# Distance to the site's neighbours and change in volume per atom across point defects in crystals that contain nickel

For 11 point defects in crystals that contain nickel we now have distance to the site's neighbours and change in volume per atom, calculated at the EAM level in LAMMPS 22 Jul 2025. They are all in the table.

```
crystal    crystal structure    defect  mean distance to neighbours (Å)  change in volume (%)
Fe7Co4Ni3             P4/mmm  7.14% Cu                           2.6404                  0.28
NiAgAuPd                  Cm    25% Cu                           2.7418                 -0.93
Fe3CoNi2                P3m1    25% Pt                           2.6326                 -0.28
Ni5Pd3                    Pm  8.33% Co                           2.6219                 -1.14
Fe3Co2Ni              P4/mmm  8.33% Pt                           2.6342                 -0.43
Zr2Ni                 I4/mcm  12.5% Ag                           2.8115                  2.99
Fe3Ni8Pt                Pmmm  12.5% Co                           2.5048                  0.17
Ni5Pd2Pt              P4/mmm  12.5% Fe                           2.5406                 -1.16
Fe2Ni3Pt3               P4mm  8.33% Au                           2.6043                  2.11
Ni7Pt                   C2/m  3.57% Pd                           2.5555                  1.35
NiPd                    R-3m  12.5% Co                           2.6524                 -0.01
```

The change in volume per atom of Zr2Ni with 12.5% Ag is largest in the table at 2.99 %, while that of Ni5Pd2Pt with 12.5% Fe is smallest at -1.16 %. Sorting by distance to the site's neighbours leaves the change in volume per atom column without any clear trend.